The ionisation energy, band gap and electron affinity of sheets that contain tellurium

The table below lists the ionisation energy, band gap and electron affinity of 7 sheets that contain tellurium. All values were calculated with HSEsol using VASP 6.6.1. All calculations were performed on structures that had been relaxed with r2SCAN+D3(BJ) beforehand.

| crystal | form | ionisation energy (eV) | band gap (eV) | electron affinity (eV) |
|---|---|---|---|---|
| In2TeSe | single layer | 6.1 | 2.093 | 4.052 |
| Bi2Te2S | 2 layers | 5.7 | 1.018 | 4.647 |
| Bi2Te2Se | 2 layers | 5.6 | 0.932 | 4.690 |
| BiSbTe2Se | single layer | 5.5 | 1.091 | 4.454 |
| BiSb5Te9 | 2 layers | 5.2 | 0.738 | 4.437 |
| Sb2Te3 | 2 layers | 5.1 | 0.687 | 4.414 |
| Sb4Te5Se | 3 layers | 5.0 | 0.524 | 4.522 |

The largest band gap in the table is found for In2TeSe (2.093 eV), and the smallest band gap for Sb4Te5Se (0.524 eV). The band gap and the ionisation energy are broadly related in the same sense, a larger band gap usually going with a higher ionisation energy. Comparison of BiSbTe2Se with Bi2Te2S shows a departure from this pattern. The band gap of BiSbTe2Se is larger (1.091 eV compared with 1.018 eV), whereas its ionisation energy is lower (5.5 eV compared with 5.7 eV). Of the crystals listed, 4 contain antimony. Their mean band gap is 0.760 eV, against 1.348 eV for the others.